We list below the band gap and volume per atom of 16 crystals that contain bromine. None of these numbers is measured: all come from PBE calculations run in Quantum ESPRESSO 7.5.

| crystal | structure | band gap (eV) | volume per atom (Å³) |
|---|---|---|---|
| KBr | CsCl type | 3.908 | 32.584 |
| SnIBr | P4/nmm | 1.317 | 36.700 |
| Cd3Br2Cl2F2 | Fmmm | 2.134 | 29.738 |
| K4Br3Cl | Pm-3m | 4.463 | 36.426 |
| SrMgBr4 | P4/mmm | 1.941 | 30.525 |
| ZnHgBiBr | P3m1 | 0.000 | 35.437 |
| SrIBr | P4/nmm | 3.109 | 39.025 |
| ZnHgAsBr | P3m1 | 0.000 | 28.758 |
| Na2BrCl | P4/mmm | 4.445 | 25.480 |
| CsPbBrCl2 | P4/mmm | 1.875 | 39.543 |
| SrBiBrO2 | Cmcm | 3.182 | 22.068 |
| PbBr2 | fluorite | 2.674 | 34.073 |
| CsGeBr3 | cubic perovskite | 0.773 | 35.502 |
| La2Te2BrCl | P2_1/c | 0.782 | 29.805 |
| Cs2BrCl | R-3m | 4.442 | 47.139 |
| CuBr2 | P2_1/c | 0.000 | 24.369 |

The band gap and the volume per atom do not appear to be related in any clear way here. The mean volume per atom is 40.728 Å³ for the 3 crystals that contain caesium and 31.153 Å³ for all the others. A similar band gap does not guarantee a similar volume per atom. Na2BrCl has 4.445 eV and Cs2BrCl has 4.442 eV, but their volumes per atom are 25.480 Å³ and 47.139 Å³. Of all the crystals in the table, Cs2BrCl has the largest volume per atom, 47.139 Å³, and SrBiBrO2 the smallest, 22.068 Å³.